## Calculated lattice parameter b and lattice parameter c of crystals of space group Pnma that contain germanium

Below are 6 crystals of space group Pnma that contain germanium. For each one the lattice parameter b and lattice parameter c were calculated with rev-vdW-DF2, using CP2K 2026.2.

| crystal | b (Å) | c (Å) |
|---|---|---|
| RuGe | 3.10 | 6.507 |
| GeS | 3.73 | 4.291 |
| NiGe | 3.51 | 5.857 |
| GeTe | 4.27 | 4.371 |
| IrGe | 3.66 | 6.317 |
| GeSe | 3.94 | 4.373 |

- GeTe has the largest lattice parameter b in the table, 4.27 Å. The smallest lattice parameter b belongs to RuGe, with 3.10 Å.
- Crystals with a larger lattice parameter b mostly have a smaller lattice parameter c.
- Compare GeTe and GeS. The lattice parameter b is larger for GeTe, 4.27 Å against 3.73 Å. Still, the lattice parameter c of GeTe is larger, 4.371 Å against 4.291 Å.